### Crystals of space group F-43m and their calculated mean nearest-neighbour distance and density of states near the Fermi level

Calculated values of the mean nearest-neighbour distance and density of states near the Fermi level for 9 crystals of space group F-43m are summarized below. The calculations used r2SCAN as implemented in VASP. The mean atomic mass is given for reference and follows from the formula, not from the calculations.

| crystal | mean nearest-neighbour distance (Å) | mean atomic mass (u) | DOS within 0.2 eV of the Fermi level (states/eV per atom) |
|---|---|---|---|
| Na2InPb | 3.2809 | 92.0 | 0.60 |
| Mg2InTl | 3.1803 | 92.0 | 0.38 |
| Li2AgBi | 2.9362 | 82.7 | 0.02 |
| Mg2GaTl | 3.0794 | 80.7 | 0.38 |
| Mg2AlTl | 3.0680 | 70.0 | 0.41 |
| Li2InPd | 2.7492 | 58.8 | 0.35 |
| KNbZnWO6 | 2.1195 | 47.7 | 0.30 |
| BaSrTiNbO6 | 2.1693 | 46.2 | 0.21 |
| Li2AlRh | 2.5821 | 35.9 | 0.31 |

As a rule, though not without exceptions, the crystals with the higher densities of states near the Fermi level also show the larger mean nearest-neighbour distances. An example that departs from the trend is KNbZnWO6. Its density of states near the Fermi level of 0.30 states/eV per atom lies above the 0.02 states/eV per atom of Li2AgBi, yet its mean nearest-neighbour distance is smaller: 2.1195 Å against 2.9362 Å. Averaged over the 3 crystals that contain indium, the density of states near the Fermi level is 0.44 states/eV per atom. For the remaining crystals, the average is 0.27 states/eV per atom.